## Films with (100) faces, calculated electron affinity and ionisation energy

Below are the electron affinity and ionisation energy of 18 films with (100) faces, as calculated using PBEsol in GPAW 26.7.0. Relaxed structures from PBE served as the starting point for these calculations.

```
crystal	crystal structure	film	electron affinity (eV)	ionisation energy (eV)
ScAlInN3(100)	–	10 Å, Sc at the surface	2.082	3.508
ZrO2(100)	P4_2/nmc	21.7 Å	2.433	5.960
Si5Ge(100)	Imm2	3.9 Å, H-capped	2.895	5.002
YTaO4(100)	I-4m2	8.0 Å	3.104	6.613
AlInSbN3(100)	–	10 Å, Sb at the surface	3.199	5.031
Tl2Ag2AsCl(100)	Pmn2_1	4.6 Å	3.407	4.633
SrAgSeF(100)	P4/nmm	4.2 Å	3.421	4.476
ZrHfTi2O8(100)	I-4m2	3.4 Å	3.903	7.031
Ga3SbAsP(100)	Imm2	8.2 Å	3.954	4.623
MnCdS2(100)	Pmn2_1	4.1 Å	4.031	5.110
Sc2GeTe4(100)	I-4m2	8.9 Å	4.183	4.846
ZrTiO4(100)	I-4m2	5.9 Å	4.291	6.757
Al10Ga5Sb6As9(100)	–	10 Å, Sb at the surface	4.388	4.700
LiAg3Cl4(100)	C2/m	19.1 Å	4.579	6.027
AgInTe2(100)	P-42_1m	11.0 Å	4.667	5.064
GaIn2N3(100)	Cmc2_1	15.6 Å	4.859	5.277
Ga2SbAsP2(100)	Imm2	3.9 Å	4.884	5.019
AuPS4(100)	I-4	13.1 Å	5.017	5.479
```

ZrHfTi2O8(100) shows the highest ionisation energy in the table, at 7.031 eV, whilst ScAlInN3(100) shows the lowest, at 3.508 eV. The ionisation energy and the electron affinity do not appear to be related in any consistent way here.